Band gap, electron affinity and ionisation energy of single layers

Below are the calculated band gap, electron affinity and ionisation energy of 11 single layers. The calculations used HSE06 as implemented in VASP. All crystals were first relaxed with PBEsol, and the calculations were then performed on the relaxed structures.

| crystal | band gap (eV) | electron affinity (eV) | ionisation energy (eV) |
|---|---|---|---|
| MgHgCl4 | 4.2 | 4.27 | 8.45 |
| Mg3Br4Cl2 | 6.5 | 1.94 | 8.41 |
| LiBiCl4 | 3.9 | 4.23 | 8.09 |
| Hf2SnS6 | 1.9 | 5.23 | 7.14 |
| Sb2O3 | 4.7 | 1.75 | 6.40 |
| CuBr | 3.2 | 3.12 | 6.37 |
| NiI2 | 2.3 | 3.89 | 6.18 |
| Hf3Se5S | 1.3 | 4.80 | 6.09 |
| ScBiTe2Se | 1.3 | 4.37 | 5.68 |
| CdH2O2 | 3.8 | 1.69 | 5.48 |
| WMo2Te6 | 1.6 | 3.49 | 5.13 |

On the whole, ionisation energy and band gap rise together in this table: where the ionisation energy is higher, the band gap is mostly larger too. A departure from this pattern is seen for Hf2SnS6 and CdH2O2. Their ionisation energies are 7.14 eV and 5.48 eV, so Hf2SnS6 has the higher ionisation energy, but the band gaps are 1.9 eV and 3.8 eV, so the band gap of Hf2SnS6 is smaller.